Below are calculated values of the transverse speed of sound and minimum optical phonon frequency for 12 crystals that contain palladium. The method throughout was MACE-MPA-0, run in MACE.

```
crystal         structure  transverse speed of sound (km/s)  min. optical phonon at Γ (cm⁻¹)
Ni6PdIrSi8             Pm                               3.1                            80.31
Co2NiPd            P2_1/m                               2.9                            97.67
NiPd4Pt3Si8            Pm                               2.7                            54.69
Hf2CoPd3Si4          C222                               2.6                            63.20
CoNiPd2                Cm                               2.6                           100.96
Ni2PdPt              Pmmm                               2.5                            91.03
Ni2PdRuGe4             Pm                               2.4                            87.36
Pd2Si        antifluorite                               2.3                           174.36
NiCuPdSn           Pmn2_1                               2.1                            80.33
ScPdSn       half-Heusler                               2.0                           136.56
CoPdGe               P3m1                               1.9                            76.98
Cu2PdSn            P2_1/m                               1.8                            63.22
```

Minimum optical phonon frequency runs from 54.69 cm⁻¹ for NiPd4Pt3Si8 up to 174.36 cm⁻¹ for Pd2Si. No obvious pattern links the minimum optical phonon frequency of these crystals to their transverse speed of sound. Nearly matching minimum optical phonon frequency values, 80.31 cm⁻¹ for Ni6PdIrSi8 and 80.33 cm⁻¹ for NiCuPdSn, sit alongside a clear difference in transverse speed of sound, 3.1 km/s against 2.1 km/s.